### Crystals of space group P3m1: band gaps

The table lists the band gaps of 9 crystals of space group P3m1, calculated with rVV10 in Quantum ESPRESSO 7.5. The crystal structures had previously been relaxed with PBE+D3(BJ). The mean atomic mass is not a calculated result. It follows from the formula.

| crystal | band gap (eV) | mean atomic mass (u) |
|---|---|---|
| TiSnS4 | 0.371 | 49.1 |
| ZrSnS4 | 0.845 | 56.4 |
| HfTiSeS3 | 0.000 | 66.9 |
| NbW2MoS8 | 0.000 | 67.8 |
| HfSnS4 | 0.945 | 70.9 |
| PtSnS4 | 0.332 | 73.7 |
| Re2Sn2SeS7 | 0.000 | 76.1 |
| ReSeS | 0.000 | 99.1 |
| W3MoSe7S | 0.634 | 102.7 |

No clear link between the mean atomic mass and the band gap can be seen here.